Using VASP with LAK, the minimum direct gap and effective hole mass were calculated for 13 crystals that contain tellurium, and the results are gathered in the table. The structures used here come from a prior relaxation with PBE. Note on the columns: the mean atomic mass is derived from the formula, not from the calculations.

| crystal | structure | mean atomic mass (u) | minimum direct gap (eV) | hole mass (mₑ) |
|---|---|---|---|---|
| SnPb4Te4Se | Imm2 | 153.69 | 0.814 | 0.1 |
| HgPbTeSe | R3m | 153.59 | 0.503 | 0.8 |
| CdPbTeSe | R3m | 131.55 | 1.464 | 0.5 |
| ZnPbTeSe | R3m | 119.79 | 1.464 | 0.4 |
| Rb2Pd3Te4 | Fddd | 111.18 | 0.822 | 0.7 |
| MgHgTeSe | R3m | 107.87 | 0.641 | 0.2 |
| Be2CdHgTe4 | P3m1 | 105.18 | 1.202 | 0.3 |
| Zn2Pb2TeS3 | P3m1 | 96.12 | 1.842 | 0.7 |
| LiSbTe2 | R-3m | 95.97 | 1.019 | 0.6 |
| Mg2Zn5CdTe8 | R3m | 94.30 | 1.636 | 0.4 |
| MgTe | P6_3mc | 75.95 | 3.249 | 0.5 |
| LiYTeSe | P3m1 | 75.60 | 2.398 | 0.4 |
| LiYTeO | P3m1 | 59.86 | 1.021 | 0.4 |

At one end of the range sits HgPbTeSe, with an effective hole mass of 0.8 mₑ. At the other end is SnPb4Te4Se, with 0.1 mₑ. Knowing the minimum direct gap of a crystal here tells us little about its effective hole mass. When a single element is replaced by the next heavier member of its group, the effective hole mass increases each time (ZnPbTeSe 0.4 mₑ, CdPbTeSe 0.5 mₑ, HgPbTeSe 0.8 mₑ).